### Crystals of space group P-6m2 that contain tungsten: transverse speed of sound and Poisson's ratio

Calculated values, PET-OMat-S in UPET: transverse speed of sound and Poisson's ratio for 11 crystals of space group P-6m2 that contain tungsten, one row per crystal.

```
crystal  transverse speed of sound (km/s)  Poisson's ratio
W5MoN6                               3.02            0.335
W4MoN5                               3.04            0.334
TaCo6W                               3.13            0.281
Ta2W3N5                              3.13            0.308
AlWC2                                3.21            0.330
TiCo6W                               3.30            0.277
NbCo6W                               3.35            0.278
Cr3W2N5                              3.51            0.219
WMo3N4                               3.55            0.330
Ta4WN5                               3.69            0.252
V5W2N7                               4.89            0.234
```

The Poisson's ratio runs from 0.219 for Cr3W2N5 up to 0.335 for W5MoN6. I see a tendency for the Poisson's ratio to be lower where the transverse speed of sound is higher.

WMo3N4 and TiCo6W do not fit the trend: transverse speed of sound 3.55 km/s against 3.30 km/s, yet Poisson's ratio 0.330 against 0.277, so the Poisson's ratio of WMo3N4 is higher. Mean Poisson's ratio: 0.333 over the 3 crystals that contain molybdenum, 0.272 over all others. The transverse speed of sound hardly separates Cr3W2N5 from WMo3N4 (3.51 km/s against 3.55 km/s), while the Poisson's ratio does: 0.219 against 0.330.